Calculations with PBEsol in Quantum ESPRESSO 7.5 gave the density of states near the Fermi level and maximum atomic spin moment of the 7 point defects in crystals that contain silicon in this table.

| crystal | crystal structure | defect | DOS within 0.4 eV of the Fermi level (states/eV per atom) | max. spin moment of an atom (μB) |
|---|---|---|---|---|
| NiMoSi | half-Heusler | Si vacancy, cell of 23 atoms | 1.20 | 0.170 |
| Ti3Co3SiGe2 | P-62m | 11.1% Ru | 0.76 | 0.347 |
| Co3RuSi4 | R3 | 25% Al | 0.63 | 0.418 |
| CoNiSi | half-Heusler | Mn-doped, cell of 24 atoms | 1.19 | 1.155 |
| Fe5Si3 | P6_3/mcm | Co-doped, cell of 32 atoms | 0.85 | 1.741 |
| WSiC2 | R3m | 25% Fe | 0.43 | 1.946 |
| NaAlSi | P4/nmm | Fe-doped, +0.75% biaxial strain in the (001) plane, cell of 24 atoms | 0.30 | 2.101 |

The density of states near the Fermi level ranges from 0.30 states/eV per atom for Fe-doped NaAlSi to 1.20 states/eV per atom for the Si vacancy in NiMoSi. As a tendency, the maximum atomic spin moment is smaller where the density of states near the Fermi level is higher. Mn-doped CoNiSi breaks this tendency: its density of states near the Fermi level is higher than that of Ti3Co3SiGe2 with 11.1% Ru (1.19 states/eV per atom against 0.76 states/eV per atom), yet its maximum atomic spin moment is larger (1.155 μB against 0.347 μB). The Si vacancy in NiMoSi and Mn-doped CoNiSi nearly match in density of states near the Fermi level (1.20 states/eV per atom, 1.19 states/eV per atom). In maximum atomic spin moment they clearly do not (0.170 μB, 1.155 μB).